## Computed c-axis Drude plasma energy, maximum zone-centre phonon frequency without LO shift and basal-plane product of resistivity and mean free path for crystals of space group P-3m1 that contain platinum

The table lists c-axis Drude plasma energy, maximum zone-centre phonon frequency without LO shift and basal-plane product of resistivity and mean free path for 7 crystals of space group P-3m1 that contain platinum. All values were calculated with PBEsol in the unnamed code.

| crystal | c-axis Drude plasma energy (eV) | max. phonon at Γ, no LO shift (cm⁻¹) | basal-plane product of resistivity and mean free path (×10⁻¹⁶ Ω m²) |
|---|---|---|---|
| PtRh | 6.6 | 232.83 | 4.353 |
| Al3Pt2 | 4.3 | 358.03 | 14.344 |
| PdPtTe4 | 4.9 | 188.41 | 13.413 |
| Pt2Si3 | 6.0 | 318.01 | 8.443 |
| PdPtSn2 | 5.3 | 211.59 | 8.021 |
| Pt3Si2 | 6.1 | 339.00 | 7.846 |
| Cu3Pt2 | 5.2 | 262.05 | 22.923 |

Knowing the basal-plane product of resistivity and mean free path of a crystal here says little about its maximum zone-centre phonon frequency without LO shift. The maximum zone-centre phonon frequency without LO shift ranges from 188.41 cm⁻¹ for PdPtTe4 to 358.03 cm⁻¹ for Al3Pt2.